Lattice parameter a, bulk modulus, longitudinal speed of sound and maximum zone-centre phonon frequency without LO shift of crystals with the zinc-blende structure

The numbers below are calculated, not measured. They give lattice parameter a, bulk modulus, longitudinal speed of sound and maximum zone-centre phonon frequency without LO shift for 16 crystals with the zinc-blende structure, from PET-OMAD-S runs in UPET 0.3.1.

| crystal | a (Å) | bulk modulus (GPa) | longitudinal speed of sound (km/s) | max. phonon at Γ, no LO shift (cm⁻¹) |
|---|---|---|---|---|
| BN | 3.605 | 364 | 15.20 | 1025.4 |
| SiC | 4.358 | 213 | 11.72 | 780.7 |
| GeC | 4.564 | 177 | 7.87 | 656.4 |
| BAs | 4.778 | 134 | 7.29 | 688.8 |
| SnC | 5.033 | 128 | 5.87 | 554.0 |
| AlP | 5.471 | 83 | 7.72 | 431.8 |
| CuBr | 5.587 | 54 | 3.52 | 142.3 |
| GaAs | 5.664 | 64 | 4.64 | 255.5 |
| CdS | 5.828 | 60 | 4.12 | 231.9 |
| BaO | 5.901 | 50 | 3.30 | 267.9 |
| SiSn | 5.993 | 56 | 4.62 | 339.2 |
| GaSb | 6.110 | 48 | 3.85 | 214.2 |
| GeSn | 6.110 | 49 | 3.85 | 227.1 |
| GePb | 6.323 | 39 | 2.66 | 180.1 |
| LiI | 6.327 | 15 | 2.23 | 260.7 |
| CdTe | 6.496 | 41 | 3.18 | 143.5 |

If you sort by longitudinal speed of sound, the bulk modulus mostly rises along with it. A higher longitudinal speed of sound tends to mean a higher bulk modulus. It doesn't hold for every pair. GaSb has a longitudinal speed of sound of 3.85 km/s and BaO one of 3.30 km/s. Still, the bulk modulus of GaSb (48 GPa) is lower than that of BaO (50 GPa). I split the table. The 3 crystals that contain carbon average 8.49 km/s in longitudinal speed of sound. The remaining ones average 5.09 km/s.